**Data set: volume per atom, density and minimum direct gap of crystals of space group P3m1**

The data set covers 16 crystals of space group P3m1. Their volume per atom, density and minimum direct gap are computed values, from LDA calculations run in SIESTA.

| crystal | volume per atom (Å³) | density (g/cm³) | minimum direct gap (eV) |
|---|---|---|---|
| AlGaBAs3 | 19.514 | 4.713 | 0.4 |
| Al5InN6 | 11.006 | 4.196 | 1.7 |
| ZrSi3C4 | 11.621 | 3.993 | 0.5 |
| ZrSeS | 22.438 | 4.989 | 1.1 |
| B3BiAs2 | 15.691 | 6.901 | 0.9 |
| Zn3CdS4 | 19.759 | 4.589 | 1.8 |
| GaB2SbP2 | 16.330 | 4.662 | 0.6 |
| Cd3SeS2 | 24.704 | 5.381 | 0.8 |
| BePbSeS | 23.060 | 5.891 | 0.4 |
| Hf3SnO8 | 29.132 | 3.715 | 4.0 |
| Al6Sb3As2P | 25.098 | 3.904 | 0.5 |
| CdPbTe2 | 38.391 | 6.216 | 1.4 |
| ZnPbSeS | 27.384 | 5.816 | 1.3 |
| In2SeS | 26.575 | 5.322 | 0.4 |
| CuI | 24.782 | 6.381 | 1.8 |
| Ga2TeSe | 26.475 | 5.426 | 0.2 |

Hf3SnO8 has the largest minimum direct gap of all entries, at 4.0 eV. At the other end is Ga2TeSe, with 0.2 eV. The volume per atom of a crystal here gives little indication of its minimum direct gap. Of the crystals in the table, 3 contain gallium. Their mean minimum direct gap is 0.4 eV, whereas the others average 1.3 eV.